# Crystals of space group P-3m1 that contain nitrogen: mean nearest-neighbour distance and minimum optical phonon frequency

Using UPET with PET-MAD-S 1.6, we computed the mean nearest-neighbour distance and minimum optical phonon frequency of 9 crystals of space group P-3m1 that contain nitrogen. The table gives the values.

\begin{tabular}{lrr}
\hline
crystal & mean nearest-neighbour distance (Å) & min. optical phonon at Γ (cm⁻¹) \\
\hline
Ti2CN & 2.1399 & 233.15 \\
Ti2NbN3 & 2.1290 & 142.10 \\
HfTiN2 & 2.1880 & 77.93 \\
Zr4Mo2BN & 2.4816 & -35.27 \\
Sc2InN3 & 2.2553 & 134.28 \\
InBi2N3 & 2.4648 & -112.64 \\
Zr4Mo2CN & 2.4536 & -59.45 \\
ZrMoCN & 2.2532 & 100.14 \\
Zr2CN & 2.3207 & 169.50 \\
\hline
\end{tabular}

The mean nearest-neighbour distance ranged from 2.1290 Å for Ti2NbN3 to 2.4816 Å for Zr4Mo2BN. Crystals with a higher minimum optical phonon frequency mostly had a smaller mean nearest-neighbour distance, though not in every case. An exception to this was found in Zr2CN compared with HfTiN2: 169.50 cm⁻¹ against 77.93 cm⁻¹ for the minimum optical phonon frequency, which is higher for Zr2CN, but 2.3207 Å against 2.1880 Å for the mean nearest-neighbour distance, which is larger for Zr2CN. We recorded imaginary phonon frequencies as negative numbers in the table. Any such value indicated that the structure was not stable as it stood. These calculations said nothing about whether each crystal can be made. Some are known only on paper.